The table below lists the calculated maximum shift of a host atom, outward shift of the neighbours and defect formation energy of 9 antimony vacancies in crystals that contain arsenic. All values were obtained with PET-OMat-S in UPET.

```
crystal      crystal structure                                                                  defect  max. shift of a host atom (Å)  mean outward shift of neighbours (Å)  defect formation energy (eV)
In4SbAs2P                 Cmmm                                            Sb vacancy, cell of 31 atoms                           0.16                                 0.050                         −0.41
Ga5InSb4As2               P3m1                              Sb vacancy (site 4 of 4), cell of 35 atoms                           0.45                                −0.265                          2.49
Ga3SbAs2                  P3m1                              Sb vacancy (site 1 of 2), cell of 47 atoms                           0.49                                −0.258                          2.21
Ga4SbAs3                  P3m1                                            Sb vacancy, cell of 31 atoms                           0.54                                −0.228                          1.95
GaIn2SbAs2               P-3m1  Sb vacancy, −0.8% biaxial strain in the (0001) plane, cell of 23 atoms                           0.57                                 0.071                          0.05
Al8Sb3AsP4                 R3m                                            Sb vacancy, cell of 31 atoms                           0.59                                −0.196                          2.67
In2SbAs                  P-4m2                                            Sb vacancy, cell of 31 atoms                           0.60                                −0.409                          1.81
Ga5Sb2As3                   Cm                              Sb vacancy (site 2 of 2), cell of 29 atoms                           0.61                                −0.232                          2.39
Al2SbAs                   C222                              Sb vacancy (site 1 of 2), cell of 23 atoms                           0.68                                −0.130                          3.15
```

The defect formation energy does not follow the outward shift of the neighbours in any evident way for this set of crystals. At the upper end of the outward shift of the neighbours column stands the Sb vacancy in GaIn2SbAs2 with 0.071 Å. At the lower end stands the Sb vacancy in In2SbAs with −0.409 Å. Each defect is taken as neutral, and its energy is computed for atoms exchanged with the pure elements.